Here we look at 9 crystals that contain niobium. Their density, formation energy and volume per atom were calculated with r2SCAN in the unnamed code and are given in the table.

| crystal | structure | density (g/cm³) | formation energy (eV/atom) | volume per atom (Å³) |
|---|---|---|---|---|
| Nb2W2C3 | I4/mmm | 11.675 | -0.23 | 11.979 |
| LaNbAlPbO6 | P4/nmm | 7.638 | -2.82 | 12.218 |
| TiNbO4 | Cm | 4.477 | -3.00 | 12.659 |
| Ta2Nb5VN8 | P3m1 | 8.051 | -0.91 | 12.754 |
| LuScNb2O8 | I-4m2 | 5.470 | -3.23 | 13.501 |
| Sc2NbSbO8 | Cm | 4.371 | -2.91 | 13.693 |
| NbAl2Ni | Heusler | 5.961 | -0.17 | 14.316 |
| NbPt2Mo5 | P-4m2 | 12.668 | -0.17 | 15.776 |
| TaNb3 | Fm-3m | 10.589 | 0.00 | 18.021 |

Of the crystals in the table, TaNb3 has the highest formation energy, at 0.00 eV/atom, and LuScNb2O8 has the lowest formation energy, at -3.23 eV/atom. On the whole, the formation energy goes up with the density: where the density is higher, the formation energy tends to be higher too. Ta2Nb5VN8 and NbAl2Ni go against this. Although Ta2Nb5VN8 has the higher density of the two, 8.051 g/cm³ against 5.961 g/cm³, its formation energy is lower, -0.91 eV/atom against -0.17 eV/atom. If we split the table, the 4 crystals that contain oxygen come to a mean formation energy of -2.99 eV/atom, compared with -0.30 eV/atom for the others.